The table holds 6 sheets that contain sulfur. It lists their electron affinity, ionisation energy and band gap. SIESTA 5.4.2 was used to compute these with LDA. The geometry of each crystal was first relaxed with rVV10.

\begin{tabular}{lrrrr}
\hline
crystal & form & electron affinity (eV) & ionisation energy (eV) & band gap (eV) \\
\hline
SnS2 & 3 layers & 5.6 & 6.72 & 1.1 \\
Sb4Se3S3 & single layer & 4.7 & 5.47 & 0.7 \\
Bi4Se3S3 & single layer & 4.7 & 5.65 & 1.0 \\
MoS2 & 2 layers & 4.6 & 5.74 & 1.1 \\
Ge2SeS & single layer & 3.6 & 5.02 & 1.4 \\
In2SiS3 & 2 layers & 3.1 & 4.92 & 1.9 \\
\hline
\end{tabular}

The electron affinity ranges from 3.1 eV to 5.6 eV. The low end is In2SiS3. The high end is SnS2. The electron affinity mostly grows with the ionisation energy. A few crystals may break this pattern. Compare MoS2 with Sb4Se3S3. The ionisation energy is higher for MoS2, at 5.74 eV against 5.47 eV. The electron affinity of MoS2, 4.6 eV, is nevertheless smaller than that of Sb4Se3S3, 4.7 eV.